Calculated maximum gap near the Fermi level and maximum atomic spin moment of titanium-doped crystals

For 17 titanium-doped crystals, the maximum gap near the Fermi level and maximum atomic spin moment given here were obtained from r2SCAN calculations carried out with the unnamed code.

```json
[
  {"crystal": "Ca2VO3", "crystal structure": "C2/m", "defect": "Ti-doped, cell of 48 atoms", "max. gap near the Fermi level (eV)": 0.64, "max. spin moment of an atom (μB)": 2.315},
  {"crystal": "MgSe", "crystal structure": "zinc blende", "defect": "Ti-doped, cell of 54 atoms", "max. gap near the Fermi level (eV)": 2.40, "max. spin moment of an atom (μB)": 1.631},
  {"crystal": "GaAlSb2", "crystal structure": "I-42d", "defect": "Ti-doped, cell of 40 atoms", "max. gap near the Fermi level (eV)": 0.45, "max. spin moment of an atom (μB)": 0.940},
  {"crystal": "GaCuSe2", "crystal structure": "I-42d", "defect": "Ti-doped, cell of 32 atoms", "max. gap near the Fermi level (eV)": 0.38, "max. spin moment of an atom (μB)": 0.867},
  {"crystal": "InCd2AgS4", "crystal structure": "I-42m", "defect": "Ti-doped, cell of 40 atoms", "max. gap near the Fermi level (eV)": 1.26, "max. spin moment of an atom (μB)": 0.809},
  {"crystal": "AlBiO3", "crystal structure": "R3c", "defect": "Ti-doped, cell of 40 atoms", "max. gap near the Fermi level (eV)": 2.12, "max. spin moment of an atom (μB)": 0.765},
  {"crystal": "WO3", "crystal structure": "P2_1/c", "defect": "Ti-doped, cell of 32 atoms", "max. gap near the Fermi level (eV)": 1.01, "max. spin moment of an atom (μB)": 0.722},
  {"crystal": "Sc2S3", "crystal structure": "Fddd", "defect": "Ti-doped, cell of 40 atoms", "max. gap near the Fermi level (eV)": 0.93, "max. spin moment of an atom (μB)": 0.713},
  {"crystal": "AlGaBi2O6", "crystal structure": "R3", "defect": "Ti-doped, cell of 40 atoms", "max. gap near the Fermi level (eV)": 2.16, "max. spin moment of an atom (μB)": 0.707},
  {"crystal": "CaAl2O4", "crystal structure": "P2_1/m", "defect": "Ti-doped, cell of 56 atoms", "max. gap near the Fermi level (eV)": 3.64, "max. spin moment of an atom (μB)": 0.688},
  {"crystal": "CaWO4", "crystal structure": "I4_1/a", "defect": "Ti-doped, cell of 24 atoms", "max. gap near the Fermi level (eV)": 3.43, "max. spin moment of an atom (μB)": 0.687},
  {"crystal": "LaAlO3", "crystal structure": "R-3c", "defect": "Ti-doped, cell of 40 atoms", "max. gap near the Fermi level (eV)": 3.51, "max. spin moment of an atom (μB)": 0.658},
  {"crystal": "AlGa2N3", "crystal structure": "P3m1", "defect": "Ti-doped, cell of 48 atoms", "max. gap near the Fermi level (eV)": 3.00, "max. spin moment of an atom (μB)": 0.582},
  {"crystal": "SrBi2O6", "crystal structure": "P-31m", "defect": "Ti-doped, cell of 27 atoms", "max. gap near the Fermi level (eV)": 1.64, "max. spin moment of an atom (μB)": 0.159},
  {"crystal": "LuVO4", "crystal structure": "I4_1/a", "defect": "Ti-doped, cell of 24 atoms", "max. gap near the Fermi level (eV)": 2.73, "max. spin moment of an atom (μB)": 0.159},
  {"crystal": "ScVO4", "crystal structure": "I4_1/amd", "defect": "Ti-doped, cell of 48 atoms", "max. gap near the Fermi level (eV)": 2.95, "max. spin moment of an atom (μB)": 0.153},
  {"crystal": "Li2TaNbO6", "crystal structure": "R3", "defect": "Ti-doped, cell of 40 atoms", "max. gap near the Fermi level (eV)": 3.83, "max. spin moment of an atom (μB)": 0.120}
]
```

The maximum gap near the Fermi level and the maximum atomic spin moment tend to move in opposite directions: where the maximum gap near the Fermi level is larger, the maximum atomic spin moment is mostly smaller. Ti-doped MgSe and Ti-doped Sc2S3 go against this: Ti-doped MgSe has the larger maximum gap near the Fermi level of the two (2.40 eV against 0.93 eV), yet its maximum atomic spin moment is larger (1.631 μB against 0.713 μB).

Among the entries, Ti-doped Ca2VO3 has the largest maximum atomic spin moment at 2.315 μB, while Ti-doped Li2TaNbO6 has the smallest, at 0.120 μB. A mean maximum atomic spin moment of 1.230 μB is found for the 3 crystals that contain calcium, against 0.642 μB for all other entries.